Listed below are 11 crystals of space group Pm-3m that contain carbon and their lattice parameter a and maximum atomic spin moment, each computed in VASP 6.6.1 with PBEsol.

| crystal | a (Å) | max. spin moment of an atom (μB) |
|---|---|---|
| DyRh3C | 4.1206 | 4.761 |
| NdNi3C | 3.9650 | 2.896 |
| Cr4CN3 | 4.0413 | 1.904 |
| Fe3NiC | 3.7011 | 1.775 |
| Cr4C3N | 4.0488 | 1.471 |
| GaFe3C | 3.7191 | 1.090 |
| Mn3SnC | 3.8420 | 1.055 |
| AlFe3C | 3.7126 | 1.026 |
| Co3SnC | 3.7916 | 0.476 |
| ZnCo3C | 3.6858 | 0.368 |
| TiCo3C | 3.7125 | 0.201 |

The smallest lattice parameter a was calculated for ZnCo3C, 3.6858 Å, whereas DyRh3C reaches the largest lattice parameter a in the set, 4.1206 Å. In general, the maximum atomic spin moment is larger where the lattice parameter a is larger. Compare Co3SnC and Fe3NiC: the lattice parameter a is larger for Co3SnC (3.7916 Å against 3.7011 Å), whereas the maximum atomic spin moment of Co3SnC is smaller (0.476 μB against 1.775 μB). This does not follow the tendency. The mean lattice parameter a is 3.7109 Å among the 3 crystals that contain iron and 3.9009 Å among those that do not.